The table below lists 12 films with (010) faces with their electron affinity, ionisation energy and band gap, all calculated with rSCAN in VASP 6.6.1. Before these calculations, the structures had been relaxed with PBEsol.

```
crystal             crystal structure    film  electron affinity (eV)  ionisation energy (eV)  band gap (eV)
TaVO5(010)                     P2_1/m   7.4 Å                    5.05                   6.979           1.93
Ga2AsP(010)                        Cm   5.9 Å                    4.59                   5.748           1.16
Al4GaAs5(010)                    Imm2  10.1 Å                    4.48                   5.532           1.06
Ge4SnTe3Se2(010)                   Cm   6.2 Å                    4.30                   4.864           0.56
HgPb3Te3Se(010)                  Amm2   6.1 Å                    4.00                   4.683           0.68
GeSnSb2Te3Se2(010)                 Cm  11.8 Å                    3.97                   4.658           0.69
ZnCd3Se4(010)                      Cm   4.2 Å                    3.59                   6.219           2.63
CsInTe3(010)                   P2_1/c  19.9 Å                    3.11                   4.500           1.38
Bi2O3(010)                     P2_1/c  12.1 Å                    2.79                   5.281           2.49
Li2HfO3(010)                     C2/c  13.4 Å                    2.12                   5.756           3.64
RbC2N3(010)                      Pbcm   9.8 Å                    1.63                   6.487           4.86
Na2SO4(010)                      Fddd   4.9 Å                    1.53                   6.821           5.29
```

The band gap ranges from 0.56 eV for Ge4SnTe3Se2(010) up to 5.29 eV for Na2SO4(010). The band gap and the electron affinity tend to move in opposite directions in this table.

An exception to this is TaVO5(010) compared with HgPb3Te3Se(010). Its band gap is larger (1.93 eV against 0.68 eV), and still its electron affinity (5.05 eV) is larger than that of HgPb3Te3Se(010) (4.00 eV). The trend also fails for Ga2AsP(010) and Ge4SnTe3Se2(010). For Ga2AsP(010) the band gap is 1.16 eV, against 0.56 eV for Ge4SnTe3Se2(010), so its band gap is larger. Its electron affinity, however, is larger: 4.59 eV compared with 4.30 eV. The 4 crystals that contain tellurium have a mean band gap of 0.83 eV, against 2.88 eV for the rest.